Calculated change in volume per atom and distance to the site's neighbours of point defects in crystals that contain niobium

Calculations with PBE in VASP 6.6.1 gave the change in volume per atom and distance to the site's neighbours shown below for 10 point defects in crystals that contain niobium.

| crystal | crystal structure | defect | change in volume (%) | mean distance to neighbours (Å) |
|---|---|---|---|---|
| Ta2Nb3N5 | C2 | 6.67% As | 4.27 | 2.4050 |
| TaNbAl10 | P312 | 2.5% Sn | 1.28 | 2.9385 |
| Ta7Nb | Im-3m | Sc-doped, cell of 32 atoms | 0.52 | 2.9334 |
| TaNb2N3 | P-6m2 | 8.33% C | 0.35 | 2.2331 |
| BaSrNb2O6 | Fm-3m | Y-doped, cell of 40 atoms | 0.32 | 2.8524 |
| Nb6InSn | Pm-3 | Sb-doped, cell of 32 atoms | −0.11 | 2.9548 |
| TaNbAsP | Pmm2 | 25% Ti | −0.17 | 2.5541 |
| TiTaNb2C2 | P3m1 | 16.7% W | −0.26 | 2.1208 |
| NbO2 | I4_1/a | V-doped, cell of 24 atoms | −0.61 | 2.0645 |
| Nb3Pb | Pm-3n | Ag-doped, cell of 32 atoms | −0.87 | 2.9537 |

The change in volume per atom does not follow the distance to the site's neighbours in any clear way here. Of all entries, Ta2Nb3N5 with 6.67% As has the largest change in volume per atom (4.27 %). The smallest belongs to Ag-doped Nb3Pb (−0.87 %). TaNbAl10 with 2.5% Sn and Ag-doped Nb3Pb have nearly the same distance to the site's neighbours (2.9385 Å and 2.9537 Å) but clearly different changes in volume per atom (1.28 % and −0.87 %). Mean change in volume per atom: 1.00 % for the 6 crystals that contain tantalum, −0.32 % for the rest.